# Calculated gap between filled and empty levels and maximum atomic spin moment for point defects in crystals that contain oxygen

For 17 point defects in crystals that contain oxygen, the gap between filled and empty levels and maximum atomic spin moment were calculated with r2SCAN in the unnamed plane-wave code and are given in the table.

```
crystal,crystal structure,defect,gap between filled and empty levels (eV),max. spin moment of an atom (μB)
MnAl2O4,spinel,"O vacancy, cell of 55 atoms",2.626,4.00
HfSiO4,I4_1/amd,12.5% Re,1.397,1.36
In2O3,R-3c,6.25% Cu,1.345,1.00
Ta2O5,C2/c,12.5% Ir,0.344,0.89
AlGaO3,R3c,"Al vacancy, cell of 39 atoms",0.166,0.53
MgV2O6,Amm2,"N-doped, cell of 36 atoms",0.840,0.52
ZrTi3O8,Pmm2,"O vacancy (site 5 of 6), cell of 47 atoms",0.000,0.46
Li2O,Pnma,12.5% P,0.036,0.44
CaMo2PbO8,I-4,6.25% Cl,0.916,0.40
Ba3MgTaNbO9,P3m1,"Ba vacancy (site 3 of 3), cell of 29 atoms",0.000,0.39
Ca2SnO4,Pbam,"Au-doped, cell of 28 atoms",0.605,0.33
TiO2,P6_422,16.7% F,0.000,0.31
ZnSiO3,R-3,"B-doped, cell of 40 atoms",0.000,0.20
Sr2HfSnO6,C2/m,"Sr vacancy, cell of 29 atoms",0.000,0.19
LaYO3,R32,"Sr-doped, cell of 30 atoms",0.000,0.14
Na2CrO4,Cmcm,"Na vacancy (4-fold site), cell of 27 atoms",0.000,0.09
BaO2,I4/mmm,"far pair of B dopants, cell of 24 atoms",0.151,0.08
```

Among the crystals listed, the maximum atomic spin moment is largest for the O vacancy in MnAl2O4 at 4.00 μB and smallest for BaO2 (far pair of B dopants) at 0.08 μB. A tendency is seen for the gap between filled and empty levels to be larger in crystals whose maximum atomic spin moment is larger. An exception is the O vacancy in ZrTi3O8: its maximum atomic spin moment is larger than that of BaO2 (far pair of B dopants) (0.46 μB against 0.08 μB), yet its gap between filled and empty levels is smaller (0.000 eV against 0.151 eV).